**Data brief on crystals of space group I-42m: mean nearest-neighbour distance, density and band gap**

This brief covers 18 crystals of space group I-42m. The mean nearest-neighbour distance, density and band gap in the table come from my PBE calculations in VASP 6.6.1. The mean atomic mass is not a calculated result. It follows directly from the formula.

```
crystal,mean nearest-neighbour distance (Å),mean atomic mass (u),density (g/cm³),band gap (eV)
Fe2Co5NiPt8,2.6082,126.61,15.5,0.000
BaRu2PbO6,2.1479,64.27,8.3,0.000
Ag2AuAsO4,2.0006,68.95,7.5,0.000
LaAl2BiO6,2.0368,49.78,7.5,2.546
La4Mn2FeCoSn4,2.8615,104.59,6.9,0.000
Cr3P,2.2961,46.74,6.8,0.000
Ga4As3N,2.2007,64.71,5.4,0.000
LaSc2TiO6,2.1188,37.27,5.0,0.000
SrCaZr2O6,2.1909,40.61,4.9,3.780
Ga4As3P,2.4322,66.83,4.8,0.496
CaZrAl2Se6,2.6106,65.91,4.8,0.000
In2TlSbS4,2.6823,85.50,4.8,0.702
NaScZr2O6,2.1635,34.64,4.5,3.041
Li3SbTe4,2.7513,81.62,4.1,0.716
NaAg2SbS4,2.4891,61.09,3.9,0.683
Cs6ZnCdBr10,3.0460,98.57,3.8,3.255
Si7Pb,2.4032,50.47,3.7,0.000
Al4As3N,2.1552,43.34,3.7,0.679
```

Crystals with a higher mean atomic mass mostly have a larger mean nearest-neighbour distance as well, though not in every case. I note an exception in Ag2AuAsO4 and Cr3P. The mean atomic mass is 68.95 u for Ag2AuAsO4 and 46.74 u for Cr3P, and the mean nearest-neighbour distance is 2.0006 Å and 2.2961 Å, so the mean nearest-neighbour distance of Ag2AuAsO4 is smaller. I find the largest mean nearest-neighbour distance for Cs6ZnCdBr10 (3.0460 Å) and the smallest for Ag2AuAsO4 (2.0006 Å).

PBE usually gives volumes slightly larger than measured, and so densities slightly too low.